We calculated the transverse speed of sound and elastic constant C12 for 11 crystals that contain aluminium with PET-OMat-S in UPET. The results are given in the table.

```
crystal            transverse speed of sound (km/s)  C12 (GPa)
AlInSbP (R3m)                                   2.6      33.49
AlIn6As2P5 (R3m)                                2.6      37.08
Ca2NbAlS6 (R3)                                  2.8      40.52
Al3GaIn2P6 (P3m1)                               3.4      48.60
Al10CuMo (R-3)                                  2.8      78.76
Al6Ni2CuPt (P3m1)                               3.5      85.41
Al3CoNiAg (P3m1)                                2.8      97.87
GaAlN2 (R3m)                                    5.0     102.96
Sc5Al2N7 (R-3m)                                 5.9     113.59
ScAl2GaN4 (I-4)                                 4.5     133.12
Al4Co3Rh (Im-3m)                                3.7     139.52
```

The table showed a tendency for the elastic constant C12 to be higher in crystals whose transverse speed of sound was higher. For Al3GaIn2P6 compared with Al3CoNiAg, the tendency was reversed. The transverse speed of sound was 3.4 km/s against 2.8 km/s, while the elastic constant C12 was 48.60 GPa against 97.87 GPa, so Al3GaIn2P6 had the higher transverse speed of sound and still the lower elastic constant C12. Taking only the 3 crystals that contain indium, we obtained a mean elastic constant C12 of 39.72 GPa, compared with 98.97 GPa for all others.

Whether all of these crystals can actually be made was not settled by the calculations, and some of them exist only on paper.